Computed band gap and mean nearest-neighbour distance of selected crystals that contain sulfur

Below are the band gap and mean nearest-neighbour distance of 9 crystals that contain sulfur. None of these values is measured: each was calculated with PBEsol, using the unnamed code.

```
crystal,structure,band gap (eV),mean nearest-neighbour distance (Å)
ZnGa2S4,I-42m,1.930,2.2957
YCuSO,P4/nmm,1.552,2.2883
GaAg2BSe3S,P1,1.070,2.1674
Pt2TeSeS2,P2_1,0.923,2.3396
Zr3HfS8,P1,0.828,2.5116
Hf2Pb3S7,I4/mmm,0.511,2.5894
Pb7SeS6,C2/m,0.188,2.9522
TaInSe2S2,P2_1/c,0.000,2.4841
NaTiS2,R-3m,0.000,2.5389
```

If the crystals are compared in pairs, the one with the larger mean nearest-neighbour distance usually has the smaller band gap. Hf2Pb3S7 and TaInSe2S2 go against this tendency. The mean nearest-neighbour distance is larger for Hf2Pb3S7 (2.5894 Å) than for TaInSe2S2 (2.4841 Å), whereas the band gap of Hf2Pb3S7, 0.511 eV, is larger than that of TaInSe2S2, 0.000 eV. The mean nearest-neighbour distance hardly distinguishes Zr3HfS8 from TaInSe2S2, with 2.5116 Å against 2.4841 Å. The band gap, by contrast, is 0.828 eV for Zr3HfS8 and 0.000 eV for TaInSe2S2.

As is usual for PBEsol, the calculated band gaps are likely to be smaller than measured ones.